**Volume per atom, lattice parameter c and density of crystals of space group R3c that contain oxygen**

The values in the following table, the volume per atom, lattice parameter c and density of 12 crystals of space group R3c that contain oxygen, were obtained from PET-MAD-S 1.6 calculations in UPET. The mean atomic mass needs no calculation of the crystal, since it follows from the formula alone.

```
crystal  volume per atom (Å³)  c (Å)  mean atomic mass (u)  density (g/cm³)
ZnSiO3                    8.4  12.38                 28.29             5.60
AlGaO3                    9.1  13.20                 28.94             5.31
LuAlO3                   10.0  12.84                 49.99             8.27
AlInO3                   10.2  13.38                 37.96             6.19
LiTaO3                   10.5  13.81                 47.18             7.48
ScGaO3                   10.6  13.80                 32.54             5.07
AlBiO3                   11.1  13.31                 56.79             8.52
ZnSnO3                   11.3  14.05                 46.42             6.84
HfZnO3                   11.6  14.32                 58.37             8.39
NaTaO3                   11.8  13.60                 50.39             7.08
NaNbO3                   11.9  13.76                 32.78             4.56
ScBiO3                   13.7  14.41                 60.39             7.34
```

The volume per atom and the lattice parameter c largely go together: a larger volume per atom usually comes with a larger lattice parameter c. NaTaO3 and LiTaO3 provide a counterexample. The volume per atom of NaTaO3 is larger (11.8 Å³ against 10.5 Å³), but the lattice parameter c of NaTaO3 is smaller (13.60 Å against 13.81 Å). The comparison of NaNbO3 and ZnSnO3 gives one more exception, because NaNbO3 has the larger volume per atom (11.9 Å³ against 11.3 Å³) and still a lattice parameter c that is smaller, namely 13.76 Å for NaNbO3 compared with 14.05 Å for ZnSnO3. If we separate the 4 crystals that contain aluminium from the rest, their mean lattice parameter c is 13.18 Å, compared with 13.77 Å for the rest. Among these crystals, ZnSiO3 has the smallest lattice parameter c, 12.38 Å, and ScBiO3 the largest, 14.41 Å.